## Crystals that contain strontium: volume per atom and band gap

The following table gathers 15 crystals that contain strontium. For each of them, the volume per atom and band gap were obtained by calculation with vdW-DF-C09 in SIESTA.

| crystal | volume per atom (Å³) | band gap (eV) |
|---|---|---|
| SrClF (P4/nmm) | 18.989 | 6.21 |
| SrClF (half-Heusler) | 22.441 | 5.94 |
| SrCl2 (fluorite) | 27.767 | 5.40 |
| SrZrO3 (Pnma) | 13.801 | 3.67 |
| SrCaZnWO6 (Pc) | 12.056 | 3.08 |
| Sr2TiSnO6 (I4/m) | 12.603 | 2.88 |
| Sr2ZrTiO6 (Pmm2) | 13.088 | 2.42 |
| SrS (rock salt) | 26.704 | 2.41 |
| Sr2SO (P4/mmm) | 22.501 | 2.09 |
| Sr4Ca4GeSn3 (Pm) | 32.736 | 0.29 |
| Sr2TiTaO6 (P4/mmm) | 12.519 | 0.00 |
| SrInSn (P6_3/mmc) | 30.619 | 0.00 |
| Sr2PtS2O2 (Imm2) | 18.601 | 0.00 |
| Sr2Fe2S2OF2 (I4/mmm) | 15.522 | 0.00 |
| SrAl2Si2 (P-3m1) | 22.366 | 0.00 |

The volume per atom spans a range from 12.056 Å³ for SrCaZnWO6 up to 32.736 Å³ for Sr4Ca4GeSn3. For the crystals at hand, the volume per atom does not follow the band gap in any recognisable way. A similar band gap does not mean a similar volume per atom, as Sr2ZrTiO6 and SrS show. Their band gap is 2.42 eV and 2.41 eV, their volume per atom 13.088 Å³ and 26.704 Å³.